## Data memo: band gaps of crystals of three elements

Scope: 9 crystals of three elements. Quantities: band gaps. Method: N12-SX, run in VASP 6.6.1. The geometries used here come from an earlier relaxation with r2SCAN. No calculation is needed for the mean atomic mass, which follows from the formula.

\begin{tabular}{lrrr}
\hline
crystal & structure & mean atomic mass (u) & band gap (eV) \\
\hline
TiNiO3 & R-3 & 30.9 & 3.6 \\
MgZn4O5 & I-4m2 & 36.6 & 2.9 \\
TiNbAl6 & P4/mmm & 37.8 & 0.0 \\
TiMoC2 & R-3m & 42.0 & 0.0 \\
Ti2WSi6 & C222 & 49.8 & 0.0 \\
MgHfO3 & R-3 & 50.2 & 6.9 \\
MgZn4Te5 & I-4m2 & 92.4 & 2.4 \\
TiPtGe & half-Heusler & 105.2 & 1.7 \\
TlPbBr3 & Pnma & 130.3 & 3.3 \\
\hline
\end{tabular}

The 3 crystals that contain oxygen have a mean band gap of 4.5 eV. The others average 1.2 eV. The mean atomic mass does not follow the band gap in any clear way here.